Density, volume per atom and shear modulus of crystals that contain boron

The table lists the density, volume per atom and shear modulus of 10 crystals that contain boron, calculated with PET-OMAD-S in UPET.

```
crystal	structure	density (g/cm³)	volume per atom (Å³)	shear modulus (GPa)
CaB6	Pm-3m	2.477	10.0	73
BP	zinc blende	3.008	11.5	134
CaSnB2O6	R-3	4.177	11.0	60
ZrAl2B6	R-3m	4.211	9.2	140
GaBAs2	P-4m2	5.372	17.8	57
YZrB4	Pmmm	5.679	10.9	179
Ga7BN8	Pm	6.011	10.5	114
LuBO3	R-3c	6.697	11.6	31
Li3Zr2Ir3B	R3m	10.626	13.7	48
WB2	P6/mmm	13.077	8.7	147
```

The shear modulus is highest for YZrB4 and lowest for LuBO3, at 179 GPa and 31 GPa. As a rule, where the shear modulus is higher, the volume per atom is smaller. BP and CaB6 run against this: BP has the higher shear modulus (134 GPa against 73 GPa), yet its volume per atom is larger (11.5 Å³ against 10.0 Å³).